Computed distance to the site's neighbours and change in volume per atom for a set of zirconium-doped crystals that contain selenium

This table reports calculated distance to the site's neighbours and change in volume per atom for 8 zirconium-doped crystals that contain selenium. All values come from PBEsol calculations performed in the unnamed plane-wave code.

```
crystal     crystal structure                      defect  mean distance to neighbours (Å)  change in volume (%)
PbSe                rock salt  Zr-doped, cell of 32 atoms                            2.739                  -1.3
Ti5Se4                   I4/m  Zr-doped, cell of 27 atoms                            2.718                   1.7
Ti3Se4                 P6_3/m  Zr-doped, cell of 28 atoms                            2.646                   1.7
TiSe                NiAs type  Zr-doped, cell of 36 atoms                            2.638                   1.1
Cu3BiSe4                I-42m  Zr-doped, cell of 32 atoms                            2.564                  -1.1
Ti3SeS2                    Cm  Zr-doped, cell of 36 atoms                            2.558                   1.3
Cu2ZnSnSe4                I-4  Zr-doped, cell of 40 atoms                            2.552                  -0.2
In5AgSe4S4              P-42m  Zr-doped, cell of 28 atoms                            2.487                   0.8
```

A comparison of Zr-doped Cu3BiSe4 and Zr-doped Ti3SeS2 shows that a nearly equal distance to the site's neighbours (2.564 Å, 2.558 Å) can go with a clearly different change in volume per atom (-1.1 %, 1.3 %). No clear relation between distance to the site's neighbours and change in volume per atom is apparent in this table.